The table below lists the effective electron mass and band gap of 7 crystals of four elements, calculated with MS0 in VASP 6.6.1. Prior to these calculations, all structures were relaxed with HSE06. Unlike the other columns, the mean atomic mass is derived from the formula alone and was not calculated.

| crystal | electron mass (mₑ) | band gap (eV) | mean atomic mass (u) |
|---|---|---|---|
| ZnInAsTe (R3m) | 0.035 | 0.404 | 96 |
| AlCdAgTe3 (Cm) | 0.111 | 0.766 | 105 |
| BeAg2SnS4 (I-4) | 0.214 | 1.416 | 59 |
| Li8SnPbO8 (Amm2) | 0.593 | 2.508 | 28 |
| Li8ZrSnO8 (Amm2) | 0.715 | 3.829 | 22 |
| ScHfTaO6 (P4_2nm) | 1.570 | 3.862 | 56 |
| Li8SiSnO8 (Amm2) | 0.689 | 3.990 | 18 |

Of the crystals in the table, ScHfTaO6 has the largest effective electron mass at 1.570 mₑ, and ZnInAsTe the smallest at 0.035 mₑ. There is a general tendency for the effective electron mass to be larger in crystals with a larger band gap. One departure from the trend concerns Li8SiSnO8 and Li8ZrSnO8. With a band gap of 3.990 eV, Li8SiSnO8 lies above Li8ZrSnO8 at 3.829 eV, but its effective electron mass, 0.689 mₑ, is smaller than that of Li8ZrSnO8, 0.715 mₑ. Averaged over the 4 crystals that contain oxygen, the effective electron mass is 0.892 mₑ. For the others, the average is 0.120 mₑ.